This page collects calculated lattice parameter a and band gap for 9 crystals with the cubic perovskite structure. The calculations used r2SCAN+rVV10 in VASP. The mean atomic mass follows directly from each formula.

| crystal | mean atomic mass (u) | a (Å) | band gap (eV) |
|---|---|---|---|
| CsCaCl3 | 56 | 5.3712 | 6.1 |
| KZnF3 | 32 | 4.0327 | 4.6 |
| RbCdF3 | 51 | 4.4073 | 3.9 |
| SnPbO3 | 75 | 4.0703 | 2.3 |
| SrSnO3 | 51 | 4.0537 | 2.2 |
| CaGeO3 | 32 | 3.7297 | 1.7 |
| CsPbI3 | 144 | 6.2908 | 1.6 |
| SrMnO3 | 38 | 3.7905 | 0.8 |
| RuBiO3 | 72 | 3.9445 | 0.0 |

Of all entries, CsPbI3 has the largest lattice parameter a, 6.2908 Å. CaGeO3 has the smallest one, 3.7297 Å. On the whole, the mean atomic mass is higher in crystals whose lattice parameter a is larger. RbCdF3 breaks the pattern when set beside RuBiO3. Its lattice parameter a is larger (4.4073 Å against 3.9445 Å). Its mean atomic mass, however, is lower (51 u against 72 u). The mean lattice parameter a is 3.9177 Å for the 5 crystals that contain oxygen. It is 5.0255 Å for all other entries.